Crystals of two elements: calculated elastic constant C13, elastic constant C11 and bulk modulus

For 14 crystals of two elements I calculated the elastic constant C13, elastic constant C11 and bulk modulus with PBEsol, running the calculations in SIESTA 5.4.2. The results are in the table that follows.

| crystal | C13 (GPa) | C11 (GPa) | bulk modulus (GPa) |
|---|---|---|---|
| HfO2 (P4_2/mnm) | 159 | 283 | 230.6 |
| HfO2 (rutile) | 158 | 277 | 226.6 |
| TaP (I4_1md) | 150 | 372 | 221.8 |
| NbS (I4_1md) | 136 | 338 | 199.4 |
| AlNi (R-3m) | 103 | 262 | 170.6 |
| ScS (NiAs type) | 83 | 174 | 109.8 |
| AlP (NiAs type) | 74 | 174 | 107.8 |
| Al2Cd (CdI2 type) | 60 | 114 | 76.2 |
| CuCl (wurtzite) | 50 | 67 | 57.6 |
| Si2Pb (P3m1) | 29 | 100 | 55.5 |
| MgS (wurtzite) | 43 | 81 | 55.4 |
| SnP (P-3m1) | 40 | 77 | 52.4 |
| CaAl2 (I4/mmm) | 50 | 56 | 43.7 |
| TaTe4 (P4/mcc) | 11 | 87 | 39.5 |

As a tendency, the bulk modulus and the elastic constant C13 rise together in this table. The tendency does not hold for Si2Pb and CaAl2. The bulk modulus of Si2Pb is 55.5 GPa and that of CaAl2 is 43.7 GPa, but the elastic constant C13 of Si2Pb, 29 GPa, is lower than the 50 GPa of CaAl2. Of all the crystals here, HfO2 (P4_2/mnm) has the highest bulk modulus (230.6 GPa), while TaTe4 has the lowest (39.5 GPa).